Crystals of space group P4_2/mmc: calculated minimum optical phonon frequency and maximum zone-centre phonon frequency without LO shift

Using UPET 0.3.1 with PET-OMAD-S, I calculated the minimum optical phonon frequency and maximum zone-centre phonon frequency without LO shift of 8 crystals of space group P4_2/mmc, as listed below. Unlike the other columns, the mean atomic mass came from the formula alone.

| crystal | min. optical phonon at Γ (cm⁻¹) | mean atomic mass (u) | max. phonon at Γ, no LO shift (cm⁻¹) |
|---|---|---|---|
| AgGeAs | −62.25 | 85.14 | 283.7 |
| NiH | 26.75 | 29.85 | 1544.0 |
| Ta2AlW | 86.50 | 143.18 | 317.1 |
| AgO | 113.89 | 61.93 | 484.2 |
| NiSe | 132.68 | 68.83 | 319.2 |
| CuO | 162.39 | 39.77 | 527.4 |
| TiH | 197.49 | 24.44 | 1399.0 |
| NiO | 224.23 | 37.35 | 668.8 |

There was a general tendency for a higher maximum zone-centre phonon frequency without LO shift to go with a lower mean atomic mass. One exception was NiH: its maximum zone-centre phonon frequency without LO shift was higher than that of TiH (1544.0 cm⁻¹ against 1399.0 cm⁻¹), yet its mean atomic mass was higher (29.85 u against 24.44 u). Negative entries in the phonon frequency table were imaginary frequencies. Where they appeared, the structure was not stable in the form that was computed.